Crystals of three elements compared by effective electron mass, volume per atom, transverse speed of sound and minimum direct gap

The values in the following table, the effective electron mass, volume per atom, transverse speed of sound and minimum direct gap of 8 crystals of three elements, were obtained from PBEsol calculations in the unnamed plane-wave code.

| crystal | electron mass (mₑ) | volume per atom (Å³) | transverse speed of sound (km/s) | minimum direct gap (eV) |
|---|---|---|---|---|
| HfTiO4 (Pmc2_1) | 1.6 | 18.3 | 2.3 | 3.1 |
| Pb2ClF3 (R3m) | 0.8 | 20.6 | 1.4 | 3.9 |
| ZrGeO4 (C2/m) | 0.6 | 12.9 | 2.4 | 3.8 |
| MgRh2O4 (spinel) | 0.6 | 11.1 | 2.8 | 1.1 |
| BeAgN (P2_1/c) | 0.4 | 11.5 | 2.5 | 1.3 |
| Si3Ge3N8 (R-3m) | 0.3 | 9.1 | 6.2 | 1.6 |
| Mg5Te4S (I-4m2) | 0.2 | 30.8 | 1.8 | 2.1 |
| Ga5InP6 (P3m1) | 0.2 | 20.9 | 3.3 | 0.8 |

Of the crystals in the table, Si3Ge3N8 has the highest transverse speed of sound, at 6.2 km/s, while Pb2ClF3 has the lowest, at 1.4 km/s. The transverse speed of sound and the minimum direct gap largely run against each other: a higher transverse speed of sound usually comes with a smaller minimum direct gap. ZrGeO4 and Mg5Te4S provide a counterexample. The transverse speed of sound of ZrGeO4 is higher (2.4 km/s against 1.8 km/s), but the minimum direct gap of ZrGeO4 is larger (3.8 eV against 2.1 eV).